For 9 crystals that contain vanadium, the table gives the volume per atom and band gap as calculated in SIESTA at the PBEsol+U level.

```json
[
  {"crystal": "MgTaVO6", "structure": "Cm", "volume per atom (Å³)": 11.7, "band gap (eV)": 2.526},
  {"crystal": "TaVO5", "structure": "P2_1/m", "volume per atom (Å³)": 12.8, "band gap (eV)": 1.606},
  {"crystal": "Rb3VO8", "structure": "I-42m", "volume per atom (Å³)": 15.7, "band gap (eV)": 1.419},
  {"crystal": "Ta3VO10", "structure": "Pm", "volume per atom (Å³)": 13.2, "band gap (eV)": 1.063},
  {"crystal": "TaVO5", "structure": "Pmm2", "volume per atom (Å³)": 12.9, "band gap (eV)": 1.084},
  {"crystal": "TaVO5", "structure": "P2/m", "volume per atom (Å³)": 11.2, "band gap (eV)": 0.288},
  {"crystal": "TaVO5", "structure": "Pmn2_1", "volume per atom (Å³)": 12.9, "band gap (eV)": 1.679},
  {"crystal": "V2O5", "structure": "C2/c", "volume per atom (Å³)": 10.1, "band gap (eV)": 1.372},
  {"crystal": "V2PbP4O14", "structure": "P-1", "volume per atom (Å³)": 12.2, "band gap (eV)": 1.537}
]
```

Of all entries, Rb3VO8 has the largest volume per atom (15.7 Å³) and V2O5 the smallest volume per atom (10.1 Å³). Knowing the band gap of a crystal in this table tells little about its volume per atom.